# Computed density, Fermi velocity and net spin moment per atom for a set of crystals that contain cobalt

We calculated the density, Fermi velocity and net spin moment per atom of 6 crystals that contain cobalt with PBEsol in the unnamed code. The results are collected in the table below.

| crystal | density (g/cm³) | mean Fermi velocity (×10⁵ m/s) | net moment per atom (μB) |
|---|---|---|---|
| CoRh (C2/m) | 11.04 | 2.7 | 1.073 |
| Co2SiGe (P4/mmm) | 8.10 | 2.8 | 0.290 |
| Co2CuW (P3m1) | 12.39 | 2.7 | 0.601 |
| FeCoNi (P3m1) | 9.01 | 2.5 | 1.562 |
| AlCoCuRu (I-4m2) | 8.52 | 2.3 | 0.416 |
| TiAlCo2 (P4/mmm) | 6.69 | 2.8 | 0.172 |

Of all crystals in the table, Co2CuW has the highest density and TiAlCo2 the lowest. The table shows a tendency for the net spin moment per atom to increase with the density. Some crystals do not fit this tendency. Compare Co2CuW and FeCoNi. Co2CuW has the higher density, 12.39 g/cm³ against 9.01 g/cm³. Its net spin moment per atom, however, is smaller: 0.601 μB against 1.562 μB.